Volume per atom and density of crystals of three elements

The volume per atom and density of 18 crystals of three elements are tabulated below. I obtained them from calculations with PBE, carried out in VASP. Mean atomic mass is fixed by the formula, so it is not a result of these calculations.

| crystal | volume per atom (Å³) | density (g/cm³) | mean atomic mass (u) |
|---|---|---|---|
| AgAuHg6 (R-3m) | 25.668 | 12.198 | 188.5 |
| TaRuW (P3m1) | 16.238 | 15.880 | 155.3 |
| Ta6GaGe (Pm-3) | 17.436 | 14.619 | 153.5 |
| CuBiTe2 (R3m) | 33.697 | 6.501 | 131.9 |
| ZrWN (P3m1) | 14.116 | 11.335 | 96.4 |
| Ag2PbO2 (C2/c) | 18.667 | 8.094 | 91.0 |
| In4AsP3 (I2_12_12_1) | 27.196 | 4.786 | 78.4 |
| TaRuC2 (P4/mmm) | 10.720 | 11.852 | 76.5 |
| CeClO (Cmme) | 19.266 | 5.504 | 63.9 |
| HfTiC2 (Pmmn) | 11.419 | 9.102 | 62.6 |
| RhAgO2 (R-3m) | 13.127 | 7.678 | 60.7 |
| Fe2SeS (P-6m2) | 13.336 | 6.933 | 55.7 |
| LuNbO4 (Cmmm) | 13.105 | 7.008 | 55.3 |
| Zn4SeS3 (Amm2) | 21.014 | 4.313 | 54.6 |
| GaInO2 (P6_3/mmc) | 13.288 | 6.765 | 54.1 |
| CsSe2O6 (Fd-3m) | 13.728 | 5.199 | 43.0 |
| LiYS2 (R-3m) | 20.411 | 3.253 | 40.0 |
| Sc3InN4 (P2_1/m) | 11.910 | 5.328 | 38.2 |

Crystals with a higher density tend to have a higher mean atomic mass as well, though not in every case. Not every crystal fits. Compared with CuBiTe2, HfTiC2 has a higher density (9.102 g/cm³ versus 6.501 g/cm³) but a lower mean atomic mass (62.6 u versus 131.9 u). CuBiTe2 is the less dense of the two even though its atoms are heavier. The reason is its volume per atom, which is 33.697 Å³ for CuBiTe2 and 11.419 Å³ for HfTiC2. The density ranges from 3.253 g/cm³ for LiYS2 to 15.880 g/cm³ for TaRuW. Averaged over the 3 crystals that contain tantalum, the density is 14.117 g/cm³, against 6.933 g/cm³ for the rest.

Volumes from PBE are usually a little larger than measured, so the densities here are likely slightly low.